The bulk modulus, Poisson's ratio and density of crystals of space group P3m1

This table brings together 9 crystals of space group P3m1 and reports their bulk modulus, Poisson's ratio and density, which we compute with PET-MAD-S 1.6+D3(BJ) in UPET.

\begin{tabular}{lrrr}
\hline
crystal & bulk modulus (GPa) & Poisson's ratio & density (g/cm³) \\
\hline
BaCd2SeC & 58.59 & 0.264 & 6.44 \\
In3SbAsP & 55.08 & 0.310 & 5.45 \\
Al2BP2N & 121.13 & 0.247 & 2.80 \\
Sn3Se2S4 & 39.14 & 0.267 & 4.96 \\
CsRbTiF6 & 31.50 & 0.266 & 4.16 \\
Sn4Se5S3 & 37.63 & 0.271 & 5.38 \\
MgGeN2 & 140.11 & 0.249 & 4.39 \\
TiSnSe3S & 39.18 & 0.251 & 5.17 \\
GeC & 183.95 & 0.178 & 5.95 \\
\hline
\end{tabular}

- At the top of the range in Poisson's ratio stands In3SbAsP with 0.310. At the bottom stands GeC with 0.178.
- Crystals with a higher Poisson's ratio tend to have a lower bulk modulus.
- In3SbAsP and CsRbTiF6 run against this trend: In3SbAsP has the higher Poisson's ratio (0.310 against 0.266), yet its bulk modulus is higher, 55.08 GPa against 31.50 GPa.
- MgGeN2 and TiSnSe3S have nearly the same Poisson's ratio, 0.249 and 0.251, but their bulk modulus differs clearly: 140.11 GPa against 39.18 GPa.